Crystals of space group Amm2: formation energy, volume per atom and density of states near the Fermi level

Calculated values of formation energy, volume per atom and density of states near the Fermi level are given for 9 crystals of space group Amm2. All calculations were carried out in VASP at the PBEsol level.

| crystal | formation energy (eV/atom) | volume per atom (Å³) | DOS within 0.2 eV of the Fermi level (states/eV per atom) |
|---|---|---|---|
| CoAgB2 | 0.2579 | 9.79 | 0.41 |
| MnFe5Co2Pd2 | 0.0856 | 11.88 | 0.97 |
| MnFe2Ni2Pd3 | -0.0053 | 12.75 | 0.95 |
| Ta2Ru3MoSi3 | -0.5835 | 14.22 | 0.67 |
| Cu5AuSn2 | -0.0283 | 14.76 | 0.26 |
| Zr2Ru3MoSi3 | -0.7930 | 14.96 | 0.58 |
| La2AlGa3Ni2 | -0.5968 | 19.39 | 0.70 |
| Y2Al2SiGe | -0.7078 | 19.48 | 0.28 |
| In4Ag3 | -0.0065 | 21.06 | 0.35 |

At the upper end of the range of volume per atom lies In4Ag3 with 21.06 Å³. At the lower end lies CoAgB2 with 9.79 Å³. For most crystals in the table, a larger volume per atom is accompanied by a lower formation energy. An exception to this tendency is In4Ag3: its volume per atom is larger than that of Zr2Ru3MoSi3 (21.06 Å³ against 14.96 Å³), yet its formation energy is higher (-0.0065 eV/atom against -0.7930 eV/atom). Although the volume per atom is almost equal for Cu5AuSn2 and Zr2Ru3MoSi3, at 14.76 Å³ and 14.96 Å³, the formation energy differs markedly: -0.0283 eV/atom for Cu5AuSn2 against -0.7930 eV/atom for Zr2Ru3MoSi3.